What follows is a table of 7 crystals that contain selenium together with their extinction coefficient at 589 nm and median optical transition energy, each value calculated with r2SCAN (shifted to the HSE06 gap) in VASP.

| crystal | extinction coefficient at 589 nm | median optical transition energy (eV) |
|---|---|---|
| Pb3Te2Se (I4/mmm) | 2.527 | 2.6 |
| Cu2SiSe3 (Cc) | 0.515 | 4.9 |
| In4Cu4SeS7 (Imm2) | 0.299 | 5.8 |
| MgAg2SnSe4 (I-4) | 0.277 | 5.4 |
| MgAg2GeSe4 (I-4) | 0.258 | 5.7 |
| LaSeO (Cmce) | 0.001 | 6.6 |
| Ga2TeSeS (Cc) | 0.000 | 6.0 |

Across the table, crystals with a higher median optical transition energy mostly have a lower extinction coefficient at 589 nm, although the link is not strict. The comparison between In4Cu4SeS7 and MgAg2SnSe4 departs from this pattern, since In4Cu4SeS7 has the higher median optical transition energy, 5.8 eV against 5.4 eV, while its extinction coefficient at 589 nm is higher, 0.299 against 0.277. Looking at the extinction coefficient at 589 nm column, Pb3Te2Se stands at the top with 2.527, whereas Ga2TeSeS, at 0.000, has the lowest extinction coefficient at 589 nm of the table.